The table below lists the substitution energy and density of states near the Fermi level of 17 point defects in crystals that contain aluminium, calculated with PBEsol in VASP 6.6.1.

| crystal | crystal structure | defect | substitution energy (eV) | DOS within 0.4 eV of the Fermi level (states/eV per atom) |
|---|---|---|---|---|
| AlB2 | P6/mmm | Hg-doped, cell of 24 atoms | 3.782 | 0.15 |
| Al2Ni | I4/mmm | Zn-doped, cell of 27 atoms | -0.124 | 0.26 |
| Al5FeCu4 | P4/mmm | Co-doped, cell of 40 atoms | -0.306 | 0.31 |
| AlCu | R-3m | Sn-doped, cell of 32 atoms | 0.894 | 0.32 |
| Ti4AlGeC2 | P-6m2 | Si-doped, cell of 32 atoms | 0.097 | 0.39 |
| Al4CuPt | P4/mmm | Co-doped, cell of 24 atoms | -0.387 | 0.40 |
| Al5Ni3 | C2/m | Cd-doped, cell of 32 atoms | 1.098 | 0.41 |
| AlMoSi | P3_212 | Sn-doped, cell of 27 atoms | 1.174 | 0.46 |
| Al4NiRu | R-3m | Cu-doped, cell of 24 atoms | 0.164 | 0.46 |
| Al6Co | I4/mmm | Mn-doped, cell of 35 atoms | 0.843 | 0.47 |
| Al7Co | P-1 | Mn-doped, cell of 32 atoms | 0.426 | 0.48 |
| Sc3Ta3Al2N2 | Amm2 | Zn-doped, cell of 30 atoms | 0.257 | 0.57 |
| Ti3Al5 | Pmmm | Sn-doped, cell of 32 atoms | 0.153 | 0.59 |
| TiTaAl2 | Cmmm | Mo-doped, cell of 36 atoms | 0.128 | 0.62 |
| Al2Mo3C | P4_132 | B-doped, cell of 24 atoms | -0.108 | 0.63 |
| YAlPd | P-62m | Zn-doped, cell of 27 atoms | 1.107 | 0.67 |
| AlRu | P4/mmm | Ir-doped, +3% biaxial strain in the (001) plane, cell of 32 atoms | -0.852 | 0.72 |

The highest density of states near the Fermi level here is that of Ir-doped AlRu, 0.72 states/eV per atom, and the lowest is found for Hg-doped AlB2, 0.15 states/eV per atom. Knowing the substitution energy of a crystal in this table tells us little about its density of states near the Fermi level. Cd-doped Al5Ni3 and Zn-doped YAlPd have nearly the same substitution energy (1.098 eV and 1.107 eV), but clearly different values of density of states near the Fermi level: 0.41 states/eV per atom and 0.67 states/eV per atom. For the 3 crystals that contain copper, the mean density of states near the Fermi level comes to 0.34 states/eV per atom. For all other crystals it is 0.49 states/eV per atom. The defects considered here carry no charge. Their energies are given for atoms exchanged with the pure elements.